Calculated distance to the site's neighbours and change in volume per atom of point defects in crystals that contain titanium

Calculations with PBEsol in GPAW 26.7.0 gave the distance to the site's neighbours and change in volume per atom listed here for 16 point defects in crystals that contain titanium.

| crystal | crystal structure | defect | mean distance to neighbours (Å) | change in volume (%) |
|---|---|---|---|---|
| KLaTi2O6 | P4/mmm | Cl-doped, cell of 40 atoms | 2.308 | 3.32 |
| ScTi3N4 | Cmmm | 25% C | 2.139 | 1.74 |
| TiO2 | P4_2/mnm | Nb-doped, cell of 24 atoms | 1.978 | 1.65 |
| HfTi3N2 | Pmn2_1 | 25% C | 2.141 | 1.51 |
| TiWN2 | P-6m2 | 25% C | 2.155 | 1.42 |
| HfTiO4 | P2_12_12 | 6.25% F | 2.177 | 1.27 |
| TiCo2 | cubic Laves | 12.5% Sc | 2.796 | 1.17 |
| Zr4HfTi2N7 | Cm | 14.3% C | 2.224 | 1.14 |
| HfTi5N6 | P2/m | 20% W | 2.142 | 1.05 |
| Ti7Nb3Si6 | P-62m | 14.3% Ta | 2.622 | 1.02 |
| ZrTiPb2O6 | P4mm | 8.33% N | 2.180 | 0.91 |
| TiCoSi | P-62m | 16.7% As | 2.439 | 0.86 |
| ZrTiSi2 | Pmn2_1 | 12.5% Ge | 2.668 | 0.83 |
| TiMo | CsCl type | V-doped, cell of 32 atoms | 2.712 | -0.18 |
| Ti3V2Si3 | P6_3/mcm | Cr-doped, cell of 32 atoms | 2.488 | -0.64 |
| Ti3Al | P6_3/mmc | Fe-doped, cell of 24 atoms | 2.792 | -1.07 |

- TiCo2 with 12.5% Sc has the largest distance to the site's neighbours, 2.796 Å, while Nb-doped TiO2 has the smallest, 1.978 Å.
- Across the table, the change in volume per atom tends to be smaller in crystals whose distance to the site's neighbours is larger.
- The tendency does not hold for Cl-doped KLaTi2O6 and HfTi5N6 with 20% W. Although the distance to the site's neighbours of Cl-doped KLaTi2O6, 2.308 Å, is larger than that of HfTi5N6 with 20% W, 2.142 Å, its change in volume per atom of 3.32 % is larger than the 1.05 % of HfTi5N6 with 20% W.
- Although their distances to the site's neighbours are close (2.796 Å for TiCo2 with 12.5% Sc, 2.792 Å for Fe-doped Ti3Al), the change in volume per atom of TiCo2 with 12.5% Sc is 1.17 % and that of Fe-doped Ti3Al is -1.07 %.